The table below lists the substitution energy and change in volume per atom of 18 point defects in crystals that contain gallium, as calculated with SevenNet-l3i5+D3(BJ) in SevenNet.

| crystal | crystal structure | defect | substitution energy (eV) | change in volume (%) |
|---|---|---|---|---|
| GaAlN2 | R3m | Pb-doped, cell of 28 atoms | 5.449 | 4.0 |
| YGa2InN4 | I-4 | Pb-doped, cell of 32 atoms | 4.685 | 0.2 |
| Al2GaF9 | Cmmm | Cl-doped, cell of 24 atoms | 3.646 | 3.8 |
| Al2Ga3InN6 | P3m1 | Cd-doped, cell of 48 atoms | 3.137 | 1.5 |
| GaAgSeS | P-4 | Hg-doped, cell of 32 atoms | 1.937 | 1.7 |
| Ga2TeS2 | I4_1md | Hg-doped, cell of 30 atoms | 1.383 | 1.8 |
| AlGa2SbP2 | Imm2 | Ge-doped, −2.25% biaxial strain in the (001) plane, cell of 30 atoms | 0.856 | 0.1 |
| Al2GaInN4 | Pm | Ge-doped, cell of 32 atoms | 0.777 | -0.2 |
| Ga2In2Se3S | P3m1 | Ge-doped, cell of 32 atoms | 0.765 | 0.3 |
| AlGa3Sb4 | R3m | Sn-doped, cell of 32 atoms | 0.521 | 2.0 |
| Ga3InTeSe3 | P3m1 | P-doped, −0.75% biaxial strain in the (0001) plane, cell of 32 atoms | 0.403 | -1.6 |
| GaInSe2 | P6_3mc | Sn-doped, −1.5% biaxial strain in the (0001) plane, cell of 32 atoms | 0.383 | 1.2 |
| Ga3InS4 | P3m1 | I-doped, cell of 32 atoms | 0.274 | 4.0 |
| AlGaSbP | R3m | S-doped, cell of 28 atoms | -0.256 | 0.4 |
| GaInO3 | R32 | F-doped, cell of 40 atoms | -0.298 | 1.0 |
| GaAl3N4 | Pm-3m | O-doped, cell of 32 atoms | -1.192 | 1.0 |
| Ga4As2PN | I-4 | O-doped, cell of 32 atoms | -1.799 | 0.6 |
| Ga3P2N | P3m1 | O-doped, cell of 24 atoms | -2.275 | 2.6 |

The change in volume per atom does not appear to follow the substitution energy in any systematic way for the crystals listed here. The defect energies are for neutral defects, with atoms exchanged with the pure elements.